Band gap, electron affinity and ionisation energy for a set of single layers

Below are band gap, electron affinity and ionisation energy for 14 single layers. These are calculated values, obtained with r2SCAN+D4 in VASP 6.6.1. Structures were taken from an earlier relaxation with PBEsol.

| crystal | band gap (eV) | electron affinity (eV) | ionisation energy (eV) |
|---|---|---|---|
| Sb2SeS2 | 1.1 | 4.22 | 5.31 |
| BePS3 | 2.5 | 3.79 | 6.27 |
| GaSe | 2.6 | 3.51 | 6.12 |
| AlB3N4 | 4.6 | 1.18 | 5.81 |
| SbAsTeSe2 | 0.6 | 4.72 | 5.35 |
| Sb2Se3 | 1.0 | 4.28 | 5.28 |
| BePTe3 | 0.6 | 4.48 | 5.03 |
| InSbTe2Se | 0.7 | 4.85 | 5.57 |
| Al3BN4 | 3.4 | 2.14 | 5.57 |
| Sb2S3 | 1.4 | 4.08 | 5.50 |
| BePO3 | 3.8 | 3.08 | 6.92 |
| BiSbTeSe2 | 1.1 | 4.60 | 5.73 |
| AlBN2 | 3.8 | 1.67 | 5.45 |
| AlN | 3.4 | 2.13 | 5.55 |

Where the band gap is larger, the electron affinity is mostly smaller. An exception: BePO3 has a larger band gap than AlN (3.8 eV against 3.4 eV), yet its electron affinity of 3.08 eV is larger than the 2.13 eV of AlN.